Using UPET at the PET-OMAD-S level, we have calculated the volume per atom, maximum zone-centre phonon frequency without LO shift and elastic constant C44 of 17 crystals that contain titanium, and the table below sets them side by side.

```
crystal            structure  volume per atom (Å³)  max. phonon at Γ, no LO shift (cm⁻¹)  C44 (GPa)
TiTaAg2                P-6m2                 16.73                                   210      34.52
ScTi6Mo                P-6m2                 16.97                                   278      23.90
TiRu5W4               P4/mmm                 14.44                                   286     121.01
Cs4TiSe4               P-43m                 39.19                                   326       5.10
Ti3NbGe2                I4mm                 15.90                                   341      63.42
Ti3Ta2Al11              P4mm                 15.60                                   347      83.52
TiNb3N4                Pm-3m                 10.27                                   495     103.19
SrTiO3      cubic perovskite                 11.77                                   520     110.04
HfTiB2                  R-3m                 12.53                                   525     128.03
TiTaN                   P31m                 12.50                                   596     132.28
ZrTi4N5                 R-3m                  9.77                                   612     191.66
Ti4NbN5                 R-3m                  9.53                                   616     196.58
TiV2N                 P4/nmm                 11.36                                   636      44.80
Ti2NbCN2                P3m1                  9.91                                   667     192.18
HfTi3CN3                 R3m                 10.00                                   671     193.28
TiWSiC                   R3m                 12.73                                   706       0.76
Ba2TiSnO6              Fm-3m                 13.29                                   736     103.97
```

In most cases, a crystal with a larger volume per atom has a lower elastic constant C44, though this should be read as a tendency rather than a strict rule. Looking closely, TiRu5W4 and TiV2N do not fit the pattern. The volume per atom is 14.44 Å³ for TiRu5W4 and 11.36 Å³ for TiV2N, while the elastic constant C44 is 121.01 GPa for TiRu5W4 and 44.80 GPa for TiV2N, so the elastic constant C44 of TiRu5W4 is higher. Another case of this kind is Ti3NbGe2 set beside TiWSiC: the volume per atom of Ti3NbGe2 is larger (15.90 Å³ versus 12.73 Å³), whereas its elastic constant C44 is higher, 63.42 GPa against 0.76 GPa for TiWSiC. Compare TiTaN with TiWSiC: their volume per atom is almost the same, 12.50 Å³ against 12.73 Å³, while their elastic constant C44 stands well apart, 132.28 GPa against 0.76 GPa.